# Shortest interatomic distance and volume per atom of crystals of two elements

Listed below are 14 crystals of two elements together with their shortest interatomic distance and volume per atom. The values come from r2SCAN+rVV10 calculations performed in the unnamed code. The mean atomic mass is not a calculated result but follows directly from the chemical formula.

```
crystal     structure  shortest distance (Å)  mean atomic mass (u)  volume per atom (Å³)
CuF2       CdCl2 type                   2.03                 33.85                 11.15
HfS3           P2_1/m                   2.08                 68.67                 20.44
CrCl3            C2/m                   2.34                 39.59                 22.18
SiS2     2H-MoS2 type                   2.36                 30.74                 18.23
MoS2     2H-MoS2 type                   2.40                 53.36                 18.08
NiTe2       CdI2 type                   2.58                104.63                 22.61
BaH2            P-3m1                   2.58                 46.45                 16.90
SnS          GeS type                   2.64                 75.38                 24.57
InSe              R3m                   2.64                 96.90                 29.44
Ta2Se          P4/nmm                   2.67                146.96                 18.89
NbTe2            C2/m                   2.67                116.04                 26.65
PbS              Cmcm                   2.68                119.63                 25.80
CrI3        BiI3 type                   2.73                108.17                 34.11
Bi2Te3    tetradymite                   3.06                160.15                 35.01
```

There is a general tendency for the shortest interatomic distance to increase along with the mean atomic mass, with some departures from it. A case that does not fit is the comparison of Ta2Se (mean atomic mass 146.96 u, shortest interatomic distance 2.67 Å) with CrI3 (mean atomic mass 108.17 u, shortest interatomic distance 2.73 Å), where the higher mean atomic mass is accompanied by a smaller shortest interatomic distance. Another exception concerns HfS3 and SiS2. Although the mean atomic mass of HfS3 (68.67 u) is higher than that of SiS2 (30.74 u), the shortest interatomic distance of HfS3 (2.08 Å) is smaller than that of SiS2 (2.36 Å). The shortest interatomic distances range from 2.03 Å for CuF2 to 3.06 Å for Bi2Te3.